Calculated values for crystals of space group Amm2 that contain lead: band gaps

Here we turn to 8 crystals of space group Amm2 that contain lead. Their band gaps, as listed in the table, come from calculations with PBEsol performed in SIESTA. Relaxation of the crystal structures had been carried out with PBE before the present calculations. The mean atomic mass is not a calculated result. It follows directly from the chemical formula.

```json
[
  {"crystal": "ScNbPb2O6", "mean atomic mass (u)": 64.8, "band gap (eV)": 2.77},
  {"crystal": "ScTaPb2O6", "mean atomic mass (u)": 73.6, "band gap (eV)": 2.76},
  {"crystal": "PbZrO3", "mean atomic mass (u)": 69.3, "band gap (eV)": 2.58},
  {"crystal": "ScNb2AlPb4O12", "mean atomic mass (u)": 63.9, "band gap (eV)": 2.27},
  {"crystal": "ZrTiPb2O6", "mean atomic mass (u)": 64.9, "band gap (eV)": 2.18},
  {"crystal": "La2CdPb", "mean atomic mass (u)": 149.4, "band gap (eV)": 0.00},
  {"crystal": "MgCdSn2PbS5", "mean atomic mass (u)": 74.2, "band gap (eV)": 0.00},
  {"crystal": "ScPb2BiO6", "mean atomic mass (u)": 76.4, "band gap (eV)": 0.00}
]
```

Similar as they are in mean atomic mass (73.6 u for ScTaPb2O6, 74.2 u for MgCdSn2PbS5), these two crystals are far apart in band gap (2.76 eV and 0.00 eV). Where the mean atomic mass is higher, the band gap is usually smaller. A comparison of ScTaPb2O6 with ScNb2AlPb4O12 runs the other way. With 73.6 u against 63.9 u, the mean atomic mass of ScTaPb2O6 is higher, while its band gap, 2.76 eV against 2.27 eV, is larger.